For 11 crystals of space group R32 we computed the effective electron mass and band gap at the r2SCAN level in VASP. The results are given in the following table. All calculations start from structures relaxed with PBEsol. Unlike the other columns, the mean atomic mass is simply worked out from the formula.

| crystal | electron mass (mₑ) | band gap (eV) | mean atomic mass (u) |
|---|---|---|---|
| LuYAl2O6 | 1.22 | 5.95 | 41.4 |
| MgSiO3 | 0.39 | 5.95 | 20.1 |
| LaLuSc2O6 | 0.75 | 4.45 | 50.0 |
| MgGeO3 | 0.33 | 3.70 | 29.0 |
| AlInO3 | 0.29 | 3.23 | 38.0 |
| MgSnO3 | 0.29 | 2.95 | 38.2 |
| SrLa2TiO6 | 1.18 | 2.52 | 50.9 |
| Y2SnPbO6 | 2.90 | 1.42 | 60.0 |
| Sc2SnPbO6 | 1.50 | 1.31 | 51.2 |
| SnPbBi2O6 | 2.07 | 1.09 | 84.0 |
| KLiBi2O6 | 0.97 | 0.37 | 56.0 |

The series MgSiO3 0.39 mₑ, MgGeO3 0.33 mₑ, MgSnO3 0.29 mₑ differs in one element only, taken further down the same group each time. The effective electron mass goes down at each step. As a rule of thumb for this table, the higher the mean atomic mass, the larger the effective electron mass, although the trend is not strict. One exception is MgSnO3 compared with MgSiO3: MgSnO3 has the higher mean atomic mass of the two (38.2 u against 20.1 u), yet its effective electron mass is smaller (0.29 mₑ against 0.39 mₑ). If we take only the 3 crystals that contain lead, the mean effective electron mass is 2.16 mₑ. For the rest it is 0.68 mₑ.